For this exercise we calculated the elastic constant C11, band gap and lattice parameter c of 8 crystals of space group P31m with r2SCAN, using VASP 6.6.1, and collected the results in the table.

```
crystal   C11 (GPa)  band gap (eV)  c (Å)
Al6AsN5      324.63            3.5  5.188
Cd6TeS5       79.25            1.4  6.909
ScIn5N6      220.41            1.0  5.678
AlIn5N6      245.86            0.6  5.600
GaIn5N6      239.68            0.3  5.633
GaIn5As6     104.60            0.2  6.998
Hg6TeS5       72.84            0.0  6.990
In6AsN5      187.01            0.0  5.936
```

The elastic constant C11 ranges from 72.84 GPa for Hg6TeS5 to 324.63 GPa for Al6AsN5. Compare the elastic constant C11 with the lattice parameter c: where the first is higher, the second is usually smaller. The tendency does not hold for GaIn5As6 and Cd6TeS5. The elastic constant C11 of GaIn5As6 is higher, 104.60 GPa against 79.25 GPa, but its lattice parameter c, 6.998 Å, is larger than that of Cd6TeS5, 6.909 Å. Among the crystals that contain nitrogen, 5 in number, the elastic constant C11 averages 243.52 GPa. The other crystals average 85.56 GPa.